### Distance to the site's neighbours and change in volume per atom of point defects in crystals that contain copper

Calculated distance to the site's neighbours and change in volume per atom of 13 point defects in crystals that contain copper are given below. Method: MACE-MPA-0. Program: MACE 0.3.16.

| crystal | crystal structure | defect | mean distance to neighbours (Å) | change in volume (%) |
|---|---|---|---|---|
| Cu2O | Pn-3m | Ni-doped, cell of 24 atoms | 1.8409 | -0.9 |
| CdCuO2 | P3m1 | 25% Fe | 2.0395 | 2.6 |
| SrYCuSe3 | Cmcm | Zn-doped, cell of 36 atoms | 2.4901 | 0.2 |
| CuRh2Si | Heusler | Ru-doped, cell of 32 atoms | 2.5374 | 0.0 |
| Co3Cu3Pt2 | P4mm | 12.5% Ir | 2.6178 | -0.3 |
| BaGaCuP2 | I-4m2 | Cd-doped, cell of 25 atoms | 2.6269 | 2.2 |
| CuS | P6_3/mmc | 5.56% Br | 2.6336 | 1.9 |
| Ni3Cu3Sn2 | P-6m2 | 11.1% Co | 2.6595 | -0.8 |
| AlCu | NiAs type | Au-doped, cell of 36 atoms | 2.7429 | 1.3 |
| Ti2Cu | I4/mmm | 20% Ni | 2.7649 | -0.9 |
| CuBiTeO | P4/nmm | Mn-doped, cell of 32 atoms | 2.8230 | 1.8 |
| AlCuAsBr | I2_12_12_1 | 12.5% Pb, −1.6% biaxial strain in the (001) plane | 3.0093 | 2.5 |
| ThCu2Si2 | I4/mmm | La-doped, cell of 25 atoms | 3.1968 | 0.5 |

The distance to the site's neighbours of La-doped ThCu2Si2, 3.1968 Å, is the largest in the table. That of Ni-doped Cu2O, 1.8409 Å, is the smallest. In this table, change in volume per atom does not follow distance to the site's neighbours in any clear way. Cd-doped BaGaCuP2 and Ni3Cu3Sn2 with 11.1% Co have nearly the same distance to the site's neighbours (2.6269 Å and 2.6595 Å) but clearly different changes in volume per atom (2.2 % and -0.8 %). Of the crystals listed, 3 contain oxygen. Their mean distance to the site's neighbours is 2.2345 Å, against 2.7279 Å for the others.